The longitudinal speed of sound, elastic constant C11 and volume per atom reported here for 10 crystals that contain aluminium are calculated values. They were obtained with UPET, using PET-OMat-S.

| crystal | longitudinal speed of sound (km/s) | C11 (GPa) | volume per atom (Å³) |
|---|---|---|---|
| Al4CoAs4Se (R3m) | 5.1 | 118 | 23.06 |
| Al2NiAg (P-6m2) | 4.9 | 133 | 14.62 |
| AlCu7Ag8 (P3m1) | 4.0 | 146 | 15.18 |
| ThAl8Cu4 (I4/mmm) | 5.5 | 181 | 15.71 |
| Al3InNi4 (Im-3m) | 5.8 | 185 | 12.98 |
| Al3GaFeNi3 (P4mm) | 6.2 | 209 | 12.02 |
| NbAl10W (P312) | 7.0 | 212 | 15.83 |
| TiAlIr (P3m1) | 4.9 | 248 | 15.33 |
| Al6AsN5 (P31m) | 8.9 | 278 | 12.18 |
| AlMo2N3 (R32) | 7.8 | 405 | 9.76 |

Where the longitudinal speed of sound is higher, the elastic constant C11 is mostly higher too. An exception to this trend is Al3InNi4: its longitudinal speed of sound is higher than that of TiAlIr (5.8 km/s vs 4.9 km/s), yet its elastic constant C11 is lower (185 GPa vs 248 GPa).